Here are 11 crystals that contain yttrium together with their effective hole mass, minimum direct gap and effective electron mass. These values are calculated, not measured: the method is LDA, and the program is GPAW. A relaxation with PBEsol provided the crystal structures for these calculations.

<table>
<tr><th>crystal</th><th>hole mass (mₑ)</th><th>minimum direct gap (eV)</th><th>electron mass (mₑ)</th></tr>
<tr><td>Y3Al2InN6 (P31m)</td><td>2.1</td><td>1.331</td><td>0.24</td></tr>
<tr><td>YAl2Ga4InN8 (Pm)</td><td>0.9</td><td>1.546</td><td>0.20</td></tr>
<tr><td>YGa2InO6 (P-3m1)</td><td>1.9</td><td>2.163</td><td>0.29</td></tr>
<tr><td>KYSn2O6 (P4/mmm)</td><td>1.5</td><td>2.210</td><td>0.22</td></tr>
<tr><td>YAlGa2N4 (P-42m)</td><td>1.2</td><td>2.265</td><td>0.22</td></tr>
<tr><td>YAl3Ga2N6 (P3m1)</td><td>0.9</td><td>2.361</td><td>0.27</td></tr>
<tr><td>YAl4Ga3N8 (Pm)</td><td>2.5</td><td>2.693</td><td>0.26</td></tr>
<tr><td>YInO3 (R3c)</td><td>2.0</td><td>2.711</td><td>0.38</td></tr>
<tr><td>YAl2InO6 (P-3m1)</td><td>1.6</td><td>2.951</td><td>0.41</td></tr>
<tr><td>YAlO3 (cubic perovskite)</td><td>0.7</td><td>3.380</td><td>0.44</td></tr>
<tr><td>YTaSi2O8 (I-4m2)</td><td>2.4</td><td>3.560</td><td>1.85</td></tr>
</table>

The minimum direct gap ranges from 1.331 eV for Y3Al2InN6 up to 3.560 eV for YTaSi2O8. In most rows, the minimum direct gap is larger when the effective electron mass is larger. This is a tendency rather than a strict rule.

A departure from this is found for YGa2InO6 and YAlGa2N4. Although the effective electron mass of YGa2InO6 is larger (0.29 mₑ versus 0.22 mₑ), its minimum direct gap is smaller (2.163 eV versus 2.265 eV). The mean minimum direct gap is 2.829 eV for the 6 crystals that contain oxygen and 2.039 eV for those that do not. Whether every crystal here can actually be made is not something these calculations show. Some of them are known only on paper.